Below are the bulk modulus, density and longitudinal speed of sound of 12 crystals that contain gallium, all calculated with GFN1-xTB using tblite.

```
crystal        structure  bulk modulus (GPa)  density (g/cm³)  longitudinal speed of sound (km/s)
MgGa4CdO8          F-43m                92.2             5.57                                4.90
Ga3InSbAs3            Cm                59.5             5.48                                4.07
Ga2InAs3          P6_3mc                59.6             5.41                                4.14
Al2Ga2SbAs3         Pmm2                61.5             4.71                                4.52
AlGa3In2As3P3         P1                65.9             4.62                                4.76
Ga5In3P8            P3m1                71.3             4.13                                5.30
AlGa3SbP3           Pmm2                66.8             4.00                                5.20
AlGaIn2P4           Pmm2                71.7             3.92                                5.32
AlGaIn2P4             Pm                71.9             3.91                                5.39
Al2Ga3As2P3          R3m                64.8             3.75                                5.42
Al4Ga3InAs2P6         Cm                68.6             3.56                                5.62
Al3Ga3AsP5            Cm                63.1             3.27                                5.79
```

- In this set, MgGa4CdO8 has the highest density and Al3Ga3AsP5 the lowest density, with values of 5.57 g/cm³ and 3.27 g/cm³.
- Crystals with a higher longitudinal speed of sound mostly have a lower density.
- The tendency does not hold for MgGa4CdO8 and Ga2InAs3. With 4.90 km/s against 4.14 km/s, MgGa4CdO8 has the higher longitudinal speed of sound, but its density, 5.57 g/cm³, is higher than that of Ga2InAs3, 5.41 g/cm³.
- Averaged over the 8 crystals that contain phosphorus, the density is 3.90 g/cm³. For the rest it is 5.29 g/cm³.